Screening of films that contain silicon by ionisation energy, electron affinity and minimum direct gap

Here are 7 films that contain silicon with their ionisation energy, electron affinity and minimum direct gap. Every value was computed with PW91, and the runs were done in GPAW. The geometries used here come from an earlier relaxation with PBE.

```
crystal           crystal structure                    film  ionisation energy (eV)  electron affinity (eV)  minimum direct gap (eV)
Si15As2N18(0001)                  –  7 Å, As at the surface                    5.38                     4.2                     1.27
SiO2(0001)                   P3_121                   5.5 Å                    8.08                     4.5                     3.69
Si3Ge4C(11-20)                 P3m1                   3.8 Å                    4.79                     4.3                     0.56
Si3N4(0001)                  P6_3/m                   4.4 Å                    5.90                     4.7                     1.34
ZnSiP2(110)                   I-42d                  17.2 Å                    5.58                     4.6                     1.14
SiGeO4(100)                    Cmmm                  12.3 Å                    8.10                     5.5                     2.55
SiSn(11-20)                    R-3m         6.4 Å, H-capped                    4.75                     3.5                     1.34
```

There is a general tendency for a higher ionisation energy to come with a larger electron affinity, with some exceptions. Compare Si3Ge4C(11-20) with Si15As2N18(0001): the electron affinity is larger for Si3Ge4C(11-20) (4.3 eV against 4.2 eV), while the ionisation energy is lower (4.79 eV against 5.38 eV). The electron affinity spans from 3.5 eV for SiSn(11-20) up to 5.5 eV for SiGeO4(100).